Overview of ionisation energy and minimum direct gap in sheets that contain sulfur

The ionisation energy and minimum direct gap shown here for 6 sheets that contain sulfur come from HSEsol calculations run in VASP 6.6.1. The crystal structures had been relaxed with r2SCAN+D3(BJ) before these calculations.

| crystal | form | ionisation energy (eV) | minimum direct gap (eV) |
|---|---|---|---|
| WS2 | single layer | 6.140 | 2.31 |
| InSbS | 2 layers | 5.656 | 2.06 |
| HfSnS4 | single layer | 7.242 | 1.84 |
| Bi2Te2S | 2 layers | 5.665 | 1.05 |
| Hf2TiSe3S3 | single layer | 6.163 | 1.01 |
| Sb2S3 | 3 layers | 5.973 | 0.83 |

With 7.242 eV, HfSnS4 has the highest ionisation energy listed, while InSbS has the lowest at 5.656 eV. For this set of crystals, ionisation energy and minimum direct gap vary without any clear connection. With almost equal ionisation energy (6.140 eV for WS2, 6.163 eV for Hf2TiSe3S3), the two still differ clearly in minimum direct gap: 2.31 eV and 1.01 eV.